**Computed bulk modulus and shear modulus of crystals of two elements**

The table below lists the bulk modulus and shear modulus of 10 crystals of two elements, calculated with PBE+D3(BJ) in Quantum ESPRESSO 7.5. The column with the mean atomic mass was not calculated in the simulations but taken from the formula of each crystal.

```
crystal            bulk modulus (GPa)  shear modulus (GPa)  mean atomic mass (u)
ZnO (rock salt)                 178.2                 68.2                    41
CdO (P4_2/mnm)                   82.0                 11.9                    64
SnO2 (CdI2 type)                 62.0                 35.2                    50
LiAg (CsCl type)                 53.8                 19.3                    57
P2Se3 (R-3m)                     47.6                 33.4                    60
InS (P6_3/mmc)                   30.9                 16.2                    73
HgTe (P3_221)                    29.5                 15.1                   164
HgSe (P3_221)                    28.4                 14.3                   140
SiS2 (Ibam)                      17.3                  7.8                    31
BaCl2 (CdI2 type)                14.2                  5.9                    69
```

Of all crystals in the table, ZnO has the highest shear modulus (68.2 GPa), and BaCl2 has the lowest shear modulus (5.9 GPa). If you compare the bulk modulus and the shear modulus column, you will see that a higher bulk modulus mostly goes with a higher shear modulus. Not every pair fits. Take CdO (bulk modulus 82.0 GPa, shear modulus 11.9 GPa) and P2Se3 (bulk modulus 47.6 GPa, shear modulus 33.4 GPa): CdO has the higher bulk modulus, yet its shear modulus is lower. Averaged over the 3 crystals that contain oxygen, the shear modulus comes to 38.4 GPa. The other crystals average 16.0 GPa.